Calculated band gaps of crystals of four elements

The band gaps of 15 crystals of four elements are shown below. They were computed with VASP at the optB86b-vdW level. The crystal structures had been relaxed with r2SCAN+rVV10 before these calculations. The mean atomic mass comes from the formula alone, not from the calculations.

```
crystal     structure  mean atomic mass (u)  band gap (eV)
ReW3Te4Se4       P3m1                130.33          0.000
AlGa2SbN2        P3m1                 52.70          0.000
TaW3Te4Se4       P3m1                129.90          0.000
ZnCuSn2O4        P4mm                 53.79          0.000
SiSnPbC           R3m                 91.50          0.000
HfTi2GeSe8       Pmm2                 81.55          0.000
ScGeSbSe4         R3m                 79.32          0.158
HfTi2GeS8        Pmm2                 50.28          0.171
ZrHf2Se5S        P3m1                 97.24          0.339
SnBiSbTe4        R-3m                137.12          0.379
GeBiSbTe4         R3m                130.54          0.478
PtSn2Se3S3         Cm                 85.07          0.889
HfTi2GeO8        Pmm2                 39.57          2.303
GeSnPb2F8        P4mm                 63.14          3.484
Sr2GeSnF8        P4mm                 43.21          3.769
```

No clear link between the mean atomic mass and the band gap appears in these data.